The table below lists the minimum direct gap and electron affinity of 6 films with (11-20) faces that contain oxygen, calculated with optB88-vdW in SIESTA. The structures used were not relaxed with the present method but had been relaxed earlier with PBEsol.

| crystal | crystal structure | film | minimum direct gap (eV) | electron affinity (eV) |
|---|---|---|---|---|
| AlInO3(11-20) | R3c | 5.2 Å | 1.67 | 5.0 |
| InAgO2(11-20) | R-3m | 4.9 Å | 0.69 | 4.6 |
| AlBiO3(11-20) | R3c | 10.7 Å | 2.25 | 4.0 |
| LiGaO2(11-20) | R-3m | 8.7 Å | 2.64 | 3.5 |
| YAlO3(11-20) | R-3c | 5.3 Å | 4.15 | 2.4 |
| ScAlMgO4(11-20) | R3m | 8.1 Å | 3.84 | 1.9 |

Electron affinity and minimum direct gap run roughly against each other: the crystals with a larger electron affinity mostly have a smaller minimum direct gap. An exception is found for AlInO3(11-20) and InAgO2(11-20): AlInO3(11-20) has the larger electron affinity of the two (5.0 eV against 4.6 eV), yet its minimum direct gap is larger (1.67 eV against 0.69 eV). The largest minimum direct gap in the table is found for YAlO3(11-20) (4.15 eV), and the smallest minimum direct gap for InAgO2(11-20) (0.69 eV).